For 14 crystals of space group P3m1 I calculated the maximum zone-centre phonon frequency without LO shift and Young's modulus with SevenNet-l3i5, running the calculations in SevenNet. The results are in the table that follows. Unlike the other columns, the mean atomic mass follows from the formula alone.

```
crystal      mean atomic mass (u)  max. phonon at Γ, no LO shift (cm⁻¹)  Young's modulus (GPa)
TaNbVC3                        60                                 653.4                  402.1
NbMoCN                         54                                 524.6                  280.9
Ti3Ta3Al2C4                    66                                 645.5                  225.2
TiTa2V5C4                      59                                 620.3                  205.4
Hf3W3Si2C4                     99                                 587.4                  200.1
PtSi5SnC5                      43                                 824.6                  195.3
TiAl2Mo3C2                     52                                 622.9                  169.7
Zn5CuO6                        41                                 510.6                   81.5
Al2InAs3                       66                                 340.0                   73.1
AlCo2Ag2P                      65                                 422.4                   73.1
CaZn3O4                        38                                 576.7                   65.5
Zn4TeSeS2                      67                                 302.2                   49.6
GaIn2Sb3                      111                                 171.8                   36.4
Cu2BrCl                        61                                 214.8                   27.9
```

- Of all the crystals here, TaNbVC3 has the highest Young's modulus (402.1 GPa), while Cu2BrCl has the lowest (27.9 GPa).
- On the whole, the maximum zone-centre phonon frequency without LO shift is higher where the Young's modulus is higher, though not in every case.
- NbMoCN and PtSi5SnC5 go against this: with 280.9 GPa against 195.3 GPa, NbMoCN has the higher Young's modulus, while its maximum zone-centre phonon frequency without LO shift (524.6 cm⁻¹) is lower than that of PtSi5SnC5 (824.6 cm⁻¹).
- The same kind of exception occurs with Hf3W3Si2C4 and TiAl2Mo3C2. Although Hf3W3Si2C4 has a higher Young's modulus (200.1 GPa, versus 169.7 GPa for TiAl2Mo3C2), its maximum zone-centre phonon frequency without LO shift is lower, namely 587.4 cm⁻¹ versus 622.9 cm⁻¹.
- Of the crystals in the table, 7 contain carbon. Their mean Young's modulus is 239.8 GPa, while the others average 58.2 GPa.